**Maximum shift of a host atom and defect formation energy of point defects in crystals that contain indium**

PBE+D3(BJ) calculations in GPAW gave the maximum shift of a host atom and defect formation energy listed here for 13 point defects in crystals that contain indium.

| crystal | crystal structure | defect | max. shift of a host atom (Å) | defect formation energy (eV) |
|---|---|---|---|---|
| In2SeS | P-6m2 | S-on-In antisite (next to 1 In and 3 S), +0.8% biaxial strain in the (0001) plane, cell of 32 atoms | 0.6 | 2.4 |
| GaInSeS | P-6m2 | Se-on-S antisite, cell of 32 atoms | 0.0 | 0.2 |
| GaIn3TeSe3 | P3m1 | Se vacancy (site 3 of 3), cell of 31 atoms | 0.3 | 2.4 |
| Ga3In5Se5S3 | Cm | Se vacancy (site 4 of 5), cell of 31 atoms | 0.8 | 2.5 |
| GaInSe2 | P-6m2 | F interstitial, cell of 33 atoms | 0.1 | -2.4 |
| Ga2In2SeS3 | P3m1 | Ga-on-In antisite (next to 1 In and 3 Se), +1.5% biaxial strain in the (0001) plane, cell of 32 atoms | 0.2 | -0.3 |
| In4Se3S | P3m1 | In interstitial, cell of 33 atoms | 0.3 | 1.4 |
| Ga7InSe8 | P3m1 | In-on-Ga antisite (site 7 of 7), cell of 48 atoms | 0.1 | 0.2 |
| GaInTe2 | P-6m2 | Te vacancy (next to 3 Ga), cell of 31 atoms | 0.9 | 2.1 |
| InSe | P-6m2 | In-on-Se antisite (site 1 of 2), −2% biaxial strain in the (0001) plane, cell of 32 atoms | 0.1 | 1.5 |
| Ga5In3Te3Se5 | P3m1 | Se vacancy (site 1 of 5), cell of 47 atoms | 0.9 | 3.1 |
| Ga3InTe4 | P3m1 | Te vacancy (site 1 of 4), cell of 31 atoms | 0.4 | 1.7 |
| Ga3InSe3S | P3m1 | Se vacancy (site 3 of 3), cell of 31 atoms | 0.2 | 3.0 |

On the whole, the defect formation energy is higher where the maximum shift of a host atom is larger. The Te vacancy in GaInTe2 and the Se vacancy in Ga3InSe3S are an exception. With 0.9 Å against 0.2 Å, the Te vacancy in GaInTe2 has the larger maximum shift of a host atom, yet its defect formation energy of 2.1 eV is lower than the 3.0 eV of the Se vacancy in Ga3InSe3S. The 4 crystals that contain tellurium have a mean defect formation energy of 2.3 eV, the others one of 0.9 eV. The defects are neutral, and their energies are for atoms exchanged with the pure elements.